### A survey of point defects in crystals that contain silicon: computed maximum shift of a host atom and defect formation energy

The following table reports calculated values of the maximum shift of a host atom and defect formation energy for 7 point defects in crystals that contain silicon, obtained at the PBEsol level in VASP 6.6.1.

```
crystal   crystal structure                                                       defect  max. shift of a host atom (Å)  defect formation energy (eV)
Si3N4                  P31c             Si-on-N antisite (site 2 of 4), cell of 28 atoms                           0.38                        10.794
SiGe5N8                  Pm                   Ge vacancy (site 4 of 5), cell of 27 atoms                           0.19                         9.403
W3MoSi8                P2/m                    W vacancy (site 1 of 2), cell of 23 atoms                           0.08                         3.333
CoNi3Si8              Pm-3m                          Si-on-Ni antisite, cell of 24 atoms                           0.08                         3.264
PdPtSi                 Amm2  Pd-on-Si antisite (next to 4 Pd and 5 Pt), cell of 36 atoms                           0.22                         2.845
Si2GeSn                Pmm2                  Si vacancy (next to 4 Sn), cell of 23 atoms                           0.49                         1.226
Co4Si3Ge                 R3                          Si-on-Ge antisite, cell of 32 atoms                           0.03                        −0.979
```

Knowing the maximum shift of a host atom of a crystal in this set says little about its defect formation energy, since the two vary without any evident pattern. The defects are neutral, and their energies refer to atoms exchanged with the pure elements.